Surface energy, minimum direct gap, ionisation energy and electron affinity of films with (10-10) faces that contain tellurium

We calculated the surface energy, minimum direct gap, ionisation energy and electron affinity of 11 films with (10-10) faces that contain tellurium with PBEsol. The calculations used Quantum ESPRESSO. The table gives the results.

| crystal | crystal structure | film | surface energy (J/m²) | minimum direct gap (eV) | ionisation energy (eV) | electron affinity (eV) |
|---|---|---|---|---|---|---|
| MgTe(10-10) | wurtzite | 11.9 Å | 0.330 | 2.45 | 5.88 | 3.43 |
| MgZnCdTe3(10-10) | P6_3mc | 11.6 Å | 0.261 | 1.55 | 5.32 | 3.77 |
| ZnTe(10-10) | P6_3mc | 7.4 Å | 0.374 | 1.44 | 5.19 | 3.75 |
| CdTe(10-10) | wurtzite | 11.9 Å | 0.240 | 1.22 | 5.27 | 4.05 |
| PtTe2(10-10) | CdI2 type | 3.5 Å | 0.425 | 1.21 | 4.69 | 4.30 |
| Cd3TeSe2(10-10) | P6_3mc | 7.6 Å | 0.250 | 1.06 | 5.33 | 4.27 |
| Pb3Te2Se(10-10) | P-3m1 | 7.8 Å | 0.432 | 0.64 | 4.70 | 4.14 |
| NaLaTe2(10-10) | R-3m | 5.3 Å | 0.518 | 0.59 | 4.54 | 3.99 |
| SbTe(10-10) | P-3m1 | 5.0 Å | 0.358 | 0.51 | 4.60 | 4.34 |
| Pb6Te5Se(10-10) | P-3m1 | 11.7 Å | 0.433 | 0.44 | 4.59 | 4.16 |
| HgTe(10-10) | wurtzite | 12.0 Å | 0.151 | 0.35 | 4.86 | 4.51 |

A trend links the two properties. When the ionisation energy is higher, the surface energy is usually lower. An exception is MgTe(10-10). Its ionisation energy of 5.88 eV is higher than the 4.86 eV of HgTe(10-10). Its surface energy of 0.330 J/m² is higher than the 0.151 J/m² of HgTe(10-10). Likewise, Pb3Te2Se(10-10) has a higher ionisation energy than SbTe(10-10) (4.70 eV vs. 4.60 eV) but a higher surface energy (0.432 J/m² vs. 0.358 J/m²).